Calculated with rSCAN in VASP, the densities of states near the Fermi level of 16 crystals that contain niobium are collected in the table below. Structures used here had been relaxed beforehand with PBE. The mean atomic mass is not a calculated result. It follows directly from the formula.

| crystal | DOS within 0.2 eV of the Fermi level (states/eV per atom) | mean atomic mass (u) |
|---|---|---|
| NbAu (P4/mmm) | 0.94 | 144.94 |
| Ti2NbMoC4 (Cmm2) | 0.75 | 41.58 |
| NbC (P6_3mc) | 0.58 | 52.46 |
| TaNbSe3 (P2_1/m) | 0.40 | 102.15 |
| Ta3NbAl4 (I4/mmm) | 0.39 | 92.96 |
| NbRuO4 (Cmmm) | 0.39 | 43.00 |
| Nb3Ga2 (P4/mbm) | 0.39 | 83.63 |
| NbCrN (P4/nmm) | 0.39 | 52.97 |
| ZrHfNb3N5 (Imm2) | 0.38 | 61.85 |
| NbW2MoC4 (Cmm2) | 0.35 | 75.57 |
| TaNbN2 (C2/m) | 0.34 | 75.47 |
| Zr2Hf2NbN5 (I4/mmm) | 0.30 | 70.24 |
| SrNbO3 (cubic perovskite) | 0.25 | 45.70 |
| Hf3NbC4 (R-3m) | 0.23 | 84.55 |
| NbSn2SbO6 (P4/mmm) | 0.22 | 54.81 |
| TaNbAsP (Imm2) | 0.16 | 94.94 |

The highest density of states near the Fermi level in the table belongs to NbAu (0.94 states/eV per atom), the lowest to TaNbAsP (0.16 states/eV per atom). In this set, knowing the density of states near the Fermi level of a crystal says little about its mean atomic mass.